The table lists the calculated lattice parameter c, density, volume per atom and formation energy of 16 crystals of the WC type, obtained with PBE in GPAW.

```
crystal,c (Å),density (g/cm³),volume per atom (Å³),formation energy (eV/atom)
TiAl,4.6444,3.7,16.70,-0.253
ScN,2.8235,4.2,11.77,-1.397
TiS,3.2210,4.5,14.90,-1.487
ZrS,3.4565,5.8,17.79,-1.683
MgHf,5.4619,7.7,21.99,0.150
NiCu,4.1745,8.9,11.39,0.033
MoN,2.8473,9.0,10.15,-0.319
ZrHf,5.1198,9.8,22.94,-0.002
HfS,3.4533,10.1,17.27,-1.512
CuRh,4.3328,10.3,13.40,0.093
TiTa,4.8544,10.5,18.04,0.150
WSi,3.5201,11.7,15.09,-0.072
WGe,3.6166,13.2,16.12,0.219
TaC,2.8817,13.8,11.62,-0.238
NiPt,4.2604,15.4,13.65,-0.007
CuIr,4.3535,15.7,13.55,0.136
```

In most cases the lattice parameter c is larger where the formation energy is higher. Although the formation energy of WGe is higher than that of ZrHf (0.219 eV/atom against -0.002 eV/atom), its lattice parameter c is smaller (3.6166 Å against 5.1198 Å). The lattice parameter c averages 4.6783 Å among the 3 crystals that contain hafnium and 3.7682 Å among the rest. ScN has the smallest lattice parameter c (2.8235 Å), and MgHf the largest (5.4619 Å).